Films that contain gallium: calculated ionisation energy, band gap and electron affinity

The table lists ionisation energy, band gap and electron affinity for 13 films that contain gallium. All values were calculated with PBE in VASP. These calculations start from structures already relaxed with LDA.

\begin{tabular}{lrrrrr}
\hline
crystal & crystal structure & film & ionisation energy (eV) & band gap (eV) & electron affinity (eV) \\
\hline
RbGaF4(100) & I-4m2 & 14.8 Å & 8.492 & 4.9 & 3.63 \\
Ga2O3(100) & – & 12 Å, Ga at the surface & 6.945 & 2.5 & 4.49 \\
Ga2S3(110) & Imm2 & 13.7 Å & 6.403 & 2.4 & 4.05 \\
Ga3InO6(100) & – & 12 Å, In at the surface & 6.562 & 2.3 & 4.24 \\
AgGaS2(110) & I-42d & 5.9 Å & 5.967 & 1.7 & 4.23 \\
AlGaO3(001) & C2/m & 11.0 Å & 6.761 & 1.7 & 5.11 \\
GaAlAs2(010) & Cm & 9.9 Å & 5.260 & 1.4 & 3.88 \\
Y2Ga5In3N10(11-20) & – & 8 Å, Y at the surface & 3.636 & 1.3 & 2.38 \\
Ga3AsP2(100) & I-4m2 & 7.7 Å & 5.119 & 1.0 & 4.10 \\
BeGaAgS3(100) & P-1 & 14.6 Å & 6.214 & 0.9 & 5.30 \\
GaInN2(11-20) & – & 8 Å, In at the surface & 5.304 & 0.8 & 4.49 \\
GaInSb2(11-20) & R3m & 8.9 Å & 4.525 & 0.7 & 3.86 \\
AlGaSbAs(11-20) & P3m1 & 6.2 Å & 5.041 & 0.4 & 4.60 \\
\hline
\end{tabular}

Where the band gap is larger, the ionisation energy is usually higher too. One exception involves GaAlAs2(010) and BeGaAgS3(100). Of the two, GaAlAs2(010) has the larger band gap, 1.4 eV to 0.9 eV. Its ionisation energy, at 5.260 eV, is lower than the 6.214 eV of BeGaAgS3(100).

Y2Ga5In3N10(11-20) and GaInN2(11-20) are another exception. Y2Ga5In3N10(11-20) has the larger band gap, at 1.3 eV against 0.8 eV. Yet its ionisation energy is lower, at 3.636 eV against 5.304 eV. For the band gap, AlGaSbAs(11-20) marks the low end of the table and RbGaF4(100) the high end.